**Computed substitution energy and maximum gap near the Fermi level, point defects in crystals that contain strontium**

The data set covers 8 point defects in crystals that contain strontium. Their substitution energy and maximum gap near the Fermi level are computed values, from PBEsol calculations run in Quantum ESPRESSO.

| crystal | crystal structure | defect | substitution energy (eV) | max. gap near the Fermi level (eV) |
|---|---|---|---|---|
| SrLaAlO4 | I4mm | Hg-doped, cell of 35 atoms | 10.140 | 2.2 |
| SrTiO3 | I4/mcm | Cu-doped, cell of 40 atoms | 9.604 | 1.3 |
| SrF2 | fluorite | In-doped, cell of 24 atoms | 6.245 | 3.7 |
| BaSrTi2O6 | R3m | V-doped, cell of 40 atoms | 2.348 | 1.4 |
| Sr2ZrTiO6 | I4/m | Nb-doped, cell of 40 atoms | 1.999 | 2.6 |
| SrZn2P2 | P-3m1 | Si-doped, cell of 30 atoms | 1.848 | 0.5 |
| Sr3V2O8 | R-3m | Ti-doped, cell of 26 atoms | 1.641 | 3.3 |
| BaSrZrTiO6 | F-43m | Ta-doped, cell of 40 atoms | 0.762 | 2.6 |

There is no discernible trend connecting maximum gap near the Fermi level with substitution energy in this set. The largest maximum gap near the Fermi level in the table belongs to In-doped SrF2 (3.7 eV), and the smallest to Si-doped SrZn2P2 (0.5 eV). The defects are treated as neutral. Atoms added or removed are taken from or returned to the pure elements.